### Crystals that contain selenium, with minimum direct gaps

We calculated the minimum direct gaps of 11 crystals that contain selenium with PBE0, using PySCF. The table collects the results. Before these calculations, the structures had been relaxed with r2SCAN+D3(BJ). Mean atomic mass is given for reference. It is determined by the formula, not computed.

| crystal | structure | mean atomic mass (u) | minimum direct gap (eV) |
|---|---|---|---|
| ZrTiSe2S2 | P3m1 | 60.19 | 1.6 |
| MoSeS | R3m | 68.99 | 2.8 |
| ZrSnSe2S2 | P3m1 | 72.00 | 2.7 |
| ZrHfSe2S2 | P3m1 | 81.96 | 2.8 |
| HfSnSe2S2 | P-3m1 | 86.54 | 2.3 |
| ZrSnSe4 | P-3m1 | 87.64 | 2.4 |
| HfSnSe3S | P3m1 | 94.36 | 2.7 |
| ZnSnTeSe | P-6m2 | 97.67 | 1.5 |
| HfSnSe4 | P-3m1 | 102.18 | 2.5 |
| SeI2 | rutile | 110.92 | 2.4 |
| HfSe2 | CdI2 type | 112.14 | 3.0 |

The minimum direct gap ranges from 1.5 eV for ZnSnTeSe up to 3.0 eV for HfSe2. In this table the minimum direct gap and the mean atomic mass show no clear relation. Mean minimum direct gap: 2.7 eV for the 5 crystals that contain hafnium, 2.2 eV for all others.